# Distance to the site's neighbours and change in volume per atom of point defects in crystals that contain nitrogen

This entry lists 12 point defects in crystals that contain nitrogen together with their distance to the site's neighbours and change in volume per atom, which I obtained from PBE calculations in VASP 6.6.1.

\begin{tabular}{lrrrr}
\hline
crystal & crystal structure & defect & mean distance to neighbours (Å) & change in volume (\%) \\
\hline
B2PN & P-4m2 & 6.25\% Si & 1.98 & 3.23 \\
ScAlN2 & P3m1 & Zr-doped, cell of 36 atoms & 2.07 & 0.69 \\
Zr2HfN3 & Immm & 16.7\% C & 2.27 & 1.34 \\
InN & wurtzite & 5.56\% O & 2.26 & 0.63 \\
MoN & P6\_3mc & Sb-doped, cell of 32 atoms & 2.38 & 2.92 \\
AlGa2N3 & Cm & 5.56\% C & 1.97 & 0.74 \\
Ti5NbN6 & P-3m1 & 16.7\% C & 2.15 & 1.04 \\
Si3GeSn2N8 & Imm2 & B-doped, cell of 28 atoms & 1.87 & 0.35 \\
Nb5C2N3 & Cm & Ta-doped, cell of 30 atoms & 2.24 & 0.02 \\
NbN & Amm2 & 25\% Ta, −1.2\% biaxial strain in the (10-10) plane & 2.21 & -0.04 \\
Sc5AlN6 & C2/m & O-doped, cell of 24 atoms & 2.27 & -0.46 \\
Zr4C3N & R-3m & 16.7\% B & 2.41 & 1.32 \\
\hline
\end{tabular}

I see no clear relation between the distance to the site's neighbours and the change in volume per atom in this table. B2PN with 6.25% Si and AlGa2N3 with 5.56% C have nearly the same distance to the site's neighbours (1.98 Å and 1.97 Å), but clearly different values of change in volume per atom: 3.23 % and 0.74 %. The change in volume per atom ranges from -0.46 % for O-doped Sc5AlN6 to 3.23 % for B2PN with 6.25% Si.